## A table of minimum optical phonon frequency and Young's modulus for crystals of space group P3m1

The table below lists the minimum optical phonon frequency and Young's modulus of 15 crystals of space group P3m1, all calculated with MACE-MPA-0 in MACE.

```
crystal     min. optical phonon at Γ (cm⁻¹)  Young's modulus (GPa)
Zr2Hf2CN3                             86.60                    356
Si3Sn5                                17.11                     45
Ta3CrMo2N6                            58.62                    407
Al3CoRh                              168.07                    184
HfTaNbC3                             104.67                    517
InCuAg2                               52.27                     53
Hg6SeS5                               16.39                     39
TlAgSe2                               23.16                     23
AlGa4InAs6                            31.52                     74
HfNbN                                129.15                    217
TiVMo2N4                             104.12                    454
Zn2BeHgS4                             36.94                     75
InB2As2P                              56.49                     78
SiGe2Sn3                              41.06                     59
Ti2MnCN2                             117.48                    338
```

Hg6SeS5 has the lowest minimum optical phonon frequency in the set, 16.39 cm⁻¹, while that of Al3CoRh is the highest, at 168.07 cm⁻¹. A higher minimum optical phonon frequency generally goes with a higher Young's modulus here, although individual crystals may not follow it. One pair that goes against it is Al3CoRh and Ta3CrMo2N6. Although Al3CoRh has the higher minimum optical phonon frequency, 168.07 cm⁻¹ compared with 58.62 cm⁻¹, its Young's modulus of 184 GPa is lower than the 407 GPa of Ta3CrMo2N6. The same holds for HfNbN compared with TiVMo2N4. Although HfNbN has a higher minimum optical phonon frequency (129.15 cm⁻¹ versus 104.12 cm⁻¹), its Young's modulus of 217 GPa is lower than the value of 454 GPa for TiVMo2N4. Splitting the table helps: the 3 entries that contain hafnium average 106.81 cm⁻¹ in minimum optical phonon frequency, the remaining ones 60.27 cm⁻¹.